This table holds band gap, ionisation energy and surface energy of 11 films with (11-20) faces, all worked out by calculation in Quantum ESPRESSO with PBE.

| crystal | crystal structure | film | band gap (eV) | ionisation energy (eV) | surface energy (J/m²) |
|---|---|---|---|---|---|
| NaS(11-20) | P6_3/mmc | 6.8 Å | 1.3 | 4.1 | 0.388 |
| B3SbP2(11-20) | P3m1 | 6.8 Å | 0.3 | 5.1 | 1.198 |
| MnCdTe2(11-20) | P-3m1 | 4.2 Å | 0.4 | 5.2 | 0.051 |
| AlBAs2(11-20) | R3m | 7.4 Å | 0.7 | 5.1 | 0.527 |
| GaAlSb2(11-20) | P3m1 | 6.6 Å | 0.5 | 5.0 | 0.462 |
| MgSiO3(11-20) | R3c | 7.3 Å | 3.6 | 6.6 | 0.914 |
| K2NaCl3(11-20) | P-3m1 | 8.6 Å | 4.4 | 6.0 | 0.235 |
| ZnCdO2(11-20) | P3m1 | 5.2 Å | 1.1 | 5.8 | 0.676 |
| Sn5Se3S2(11-20) | R-3m | 4.2 Å | 1.3 | 4.9 | 0.115 |
| Al2Ga2C3(11-20) | R-3m | 6.7 Å | 1.2 | 4.8 | 1.493 |
| HgCdTe2(11-20) | P3m1 | 9.4 Å | 1.1 | 5.2 | 0.120 |

The ionisation energy ranges from 4.1 eV for NaS(11-20) to 6.6 eV for MgSiO3(11-20). The band gap and the ionisation energy appear unrelated across this table.